Films that contain vanadium: electron affinity, band gap and ionisation energy

The table below covers 10 films that contain vanadium and gives the electron affinity, band gap and ionisation energy of each. HSE06 calculations in VASP supply every value. All structures use geometries that PBEsol relaxed beforehand.

| crystal | crystal structure | film | electron affinity (eV) | band gap (eV) | ionisation energy (eV) |
|---|---|---|---|---|---|
| VGaC2(11-20) | P6_3mc | 8.2 Å | 3.8 | 1.1 | 4.88 |
| VGaS4(110) | Cmcm | 16.9 Å | 3.4 | 1.5 | 4.94 |
| V2SeO4(010) | – | 12 Å, Se at the surface | 5.1 | 1.6 | 6.69 |
| VBS4(100) | I-4 | 5.0 Å | 4.8 | 1.6 | 6.42 |
| V2SO4(010) | – | 12 Å, S at the surface | 5.3 | 2.1 | 7.35 |
| V2O5(010) | Pmmn | 11.5 Å | 5.0 | 2.6 | 7.63 |
| TaVO5(010) | P2_1/m | 3.7 Å | 4.6 | 3.3 | 7.92 |
| BiVO4(110) | I4_1/amd | 7.7 Å | 4.9 | 3.4 | 8.33 |
| LuVO4(110) | I4_1/amd | 7.4 Å | 4.5 | 4.2 | 8.69 |
| YVO4(110) | I4_1/amd | 5.0 Å | 3.9 | 4.7 | 8.63 |

V2SO4(010) has the largest electron affinity in the table, at 5.3 eV, and VGaS4(110) has the smallest, at 3.4 eV. In these data, the ionisation energy does not follow the electron affinity in any clear way. For the 7 crystals that contain oxygen, the electron affinity averages 4.8 eV, compared with 4.0 eV for the rest.